This entry recorded the maximum atomic spin moment and maximum gap near the Fermi level of 8 point defects in crystals that contain manganese. All values were calculated at the PBEsol level with GPAW.

```
crystal   crystal structure                                       defect  max. spin moment of an atom (μB)  max. gap near the Fermi level (eV)
MnP2O6                P-31m                   Cl-doped, cell of 27 atoms                              4.39                               1.142
KMnF3      cubic perovskite                   Cs-doped, cell of 40 atoms                              4.37                               2.266
MnMoB2O6                R-3                   Ta-doped, cell of 40 atoms                              4.28                               0.685
MnCd4Te5                I-4  Te vacancy (next to 4 Cd), cell of 29 atoms                              4.08                               0.771
Cs2MnS2                Ibam                                      12.5% P                              4.04                               0.277
Na6MnTe4             P6_3mc                                     12.5% Sb                              3.97                               0.796
K2MnS2                 Ibam                                       25% Ba                              3.69                               0.330
BaMnO3             P6_3/mmc                 Mn vacancy, cell of 39 atoms                              2.50                               0.424
```

- Cl-doped MnP2O6 showed the largest maximum atomic spin moment in the table (4.39 μB), while the smallest maximum atomic spin moment, 2.50 μB, was found for the Mn vacancy in BaMnO3.
- The crystals with the larger maximum gap near the Fermi level generally also had the larger maximum atomic spin moment.
- Compared with Ta-doped MnMoB2O6, Na6MnTe4 with 12.5% Sb had a larger maximum gap near the Fermi level, 0.796 eV against 0.685 eV, but a smaller maximum atomic spin moment, 3.97 μB against 4.28 μB, contrary to the tendency.